Overview of gap between filled and empty levels and maximum atomic spin moment for point defects in crystals that contain fluorine

This page gives calculated gap between filled and empty levels and maximum atomic spin moment for 17 point defects in crystals that contain fluorine. The calculations were done in the unnamed plane-wave code at the r2SCAN+rVV10 level.

```
crystal   crystal structure                                                               defect  gap between filled and empty levels (eV)  max. spin moment of an atom (μB)
ZrVF6                 Fm-3m                                   Zr-on-V antisite, cell of 32 atoms                                      0.00                              2.18
LiAuF6                  R-3                                           Ni-doped, cell of 32 atoms                                      0.04                              0.42
Li2TiF6            P4_2/mnm                                           Fe-doped, cell of 36 atoms                                      0.39                              3.16
Tl2SiF6               Fm-3m                                         Tl vacancy, cell of 35 atoms                                      0.18                              0.38
NiSnF6                  R-3                                           Pt-doped, cell of 32 atoms                                      2.22                              1.77
H4NF                 P6_3mc                                                              12.5% O                                      1.96                              0.70
Cs2YAgF6              Fm-3m                                           Cd-doped, cell of 40 atoms                                      0.24                              0.21
MnNiF6                  R-3                                         Ni vacancy, cell of 31 atoms                                      0.00                              2.63
Cs2SiF6               Fm-3m                                    Cu interstitial, cell of 37 atoms                                      1.05                              0.32
KMgF3      cubic perovskite                                          F vacancy, cell of 39 atoms                                      1.47                              0.02
RbMgF3     cubic perovskite                                         Mg vacancy, cell of 39 atoms                                      0.00                              0.22
PdAs2F12                P-1                                         As vacancy, cell of 29 atoms                                      0.08                              0.93
MnF2               P4_2/mnm                                          F vacancy, cell of 23 atoms                                      0.73                              4.27
CrF2                 P2_1/c  Mn-doped, −1.2% biaxial strain in the (100) plane, cell of 36 atoms                                      1.32                              4.17
RbCOF3               P2_1/c                                            N-doped, cell of 24 atoms                                      1.68                              0.37
MgCrF6                  R-3                                           In-doped, cell of 32 atoms                                      0.00                              1.50
CaF2               fluorite                                            O-doped, cell of 48 atoms                                      0.00                              0.84
```

We see no clear connection between the gap between filled and empty levels and the maximum atomic spin moment here. The F vacancy in MnF2 comes out with the largest maximum atomic spin moment, at 4.27 μB, while the F vacancy in KMgF3 has the smallest maximum atomic spin moment, at 0.02 μB.